**A table of films with (100) faces with their ionisation energy and surface energy**

Here we collect 13 films with (100) faces together with their ionisation energy and surface energy. Every value was calculated with PBEsol, using the unnamed code.

| crystal | crystal structure | film | ionisation energy (eV) | surface energy (J/m²) |
|---|---|---|---|---|
| SiGeO4(100) | Pmn2_1 | 4.2 Å | 7.25 | 2.3 |
| ThHfSi2O8(100) | I-4m2 | 6.9 Å | 7.10 | 0.8 |
| ZrTiO4(100) | I-4m2 | 9.7 Å | 6.42 | 0.8 |
| Cd3SeS2(100) | Imm2 | 10.4 Å | 5.85 | 0.4 |
| AlCu2BS4(100) | I-4 | 7.6 Å | 5.61 | 1.2 |
| Zn3Hg2Se5(100) | Imm2 | 6.2 Å | 5.52 | 0.3 |
| KLaTiO4(100) | P4/nmm | 3.8 Å | 5.35 | 0.7 |
| TaCrO4(100) | Pmn2_1 | 6.1 Å | 5.17 | 1.2 |
| Ga3As2P(100) | Imm2 | 7.9 Å | 5.09 | 0.7 |
| In2CuAgTe2Se2(100) | C2 | 12.2 Å | 4.97 | 0.5 |
| Si2GeC(100) | Pmn2_1 | 8.5 Å | 4.83 | 1.2 |
| CeYAg2Se4(100) | C2/m | 18.5 Å | 3.81 | 0.2 |
| SrCaO4(100) | I422 | 7.3 Å | 3.66 | 1.0 |

The ionisation energy is highest for SiGeO4(100), at 7.25 eV, and lowest for SrCaO4(100), at 3.66 eV. For these crystals, the ionisation energy does not rise or fall in any regular way with the surface energy. The mean ionisation energy is 6.39 eV for the 3 crystals that contain silicon and 5.14 eV for all the others.